Calculations with PBEsol in Quantum ESPRESSO gave the surface energy, electron affinity and minimum direct gap of 9 films with (110) faces, which the table reports.

```
crystal,crystal structure,film,surface energy (J/m²),electron affinity (eV),minimum direct gap (eV)
Hg2SeS(110),Pmc2_1,11.0 Å,0.18,4.985,0.402
CdSnAs2(110),I-42d,8.6 Å,0.54,4.342,0.738
In3As2P(110),C222_1,11.4 Å,0.78,3.989,1.046
Pb5Te4Se(110),I4/mmm,9.6 Å,0.22,3.861,0.650
Na2Se3(110),Cmc2_1,5.8 Å,0.22,3.249,1.356
SrGeF6(110),Fm-3m,14.9 Å,0.54,3.194,4.741
CaSe(110),rock salt,10.5 Å,0.89,2.659,1.613
SrO(110),rock salt,5.4 Å,1.41,1.806,1.076
KF(110),rock salt,7.5 Å,0.42,0.898,4.750
```

Hg2SeS(110) shows the largest electron affinity in the table, 4.985 eV. The smallest electron affinity, 0.898 eV, belongs to KF(110). Ordering the crystals by electron affinity shows that the minimum direct gap is generally smaller where the electron affinity is larger. SrGeF6(110) and SrO(110) depart from this tendency. The electron affinity of SrGeF6(110) is larger (3.194 eV against 1.806 eV), but its minimum direct gap is larger (4.741 eV against 1.076 eV).